This table gives calculated mean nearest-neighbour distance, surface energy and work function for 13 films with (11-20) faces that contain nitrogen. The method is PBE, and the program is Quantum ESPRESSO.

| crystal | crystal structure | film | mean nearest-neighbour distance (Å) | surface energy (J/m²) | work function (eV) |
|---|---|---|---|---|---|
| ZrTiN2(11-20) | R-3m | 6.3 Å | 2.0444 | 2.56 | 2.946 |
| Zr4CN3(11-20) | R-3m | 6.5 Å | 2.1694 | 2.76 | 3.088 |
| HfWN2(11-20) | P-6m2 | 5.5 Å | 2.1195 | 0.74 | 3.344 |
| TiNbN2(11-20) | P3m1 | 8.0 Å | 1.9550 | 1.27 | 3.520 |
| NbN(11-20) | WC type | 4.4 Å | 2.1170 | 2.89 | 3.814 |
| ZrHfN2(11-20) | P-6m2 | 7.9 Å | 2.1704 | 2.46 | 3.849 |
| TaNbCN(11-20) | R3m | 9.5 Å | 2.1058 | 2.64 | 3.851 |
| Ti2CN(11-20) | R-3m | 4.5 Å | 2.0880 | 3.29 | 3.870 |
| Nb4CS2N(11-20) | P-3m1 | 8.3 Å | 2.2366 | 1.49 | 3.962 |
| Nb2MoCN2(11-20) | P-6m2 | 8.9 Å | 2.1260 | 2.53 | 4.136 |
| TaN(11-20) | WC type | 7.4 Å | 2.1501 | 3.08 | 4.427 |
| WN(11-20) | WC type | 5.7 Å | 2.1091 | 1.65 | 4.477 |
| ScAlInN3(11-20) | P3m1 | 4.7 Å | 2.0817 | 2.18 | 4.479 |

In this table, the work function and the mean nearest-neighbour distance show no clear relation.